## Crystals of the CdI2 type compared by bulk modulus, lattice parameter c, volume per atom and Poisson's ratio

Below are 7 crystals of the CdI2 type with their bulk modulus, lattice parameter c, volume per atom and Poisson's ratio, as calculated using SevenNet with SevenNet-0.

| crystal | bulk modulus (GPa) | c (Å) | volume per atom (Å³) | Poisson's ratio |
|---|---|---|---|---|
| Co2Ni | 174 | 6.10 | 10.88 | 0.33 |
| Co2Rh | 215 | 6.12 | 11.97 | 0.36 |
| Li2F | 40 | 5.23 | 12.92 | 0.38 |
| Al2Co | 173 | 5.90 | 13.67 | 0.42 |
| Nb2C | 212 | 4.97 | 14.32 | 0.37 |
| CoAg2 | 104 | 6.98 | 15.52 | 0.38 |
| Ag2F | 89 | 5.80 | 15.60 | 0.40 |

At the top of the volume per atom range sits Ag2F with 15.60 Å³. At the bottom is Co2Ni with 10.88 Å³. Where Poisson's ratio is higher, volume per atom is usually larger too. Against the tendency, Al2Co shows a higher Poisson's ratio than CoAg2 (0.42 vs. 0.38), while its volume per atom is smaller (13.67 Å³ vs. 15.52 Å³).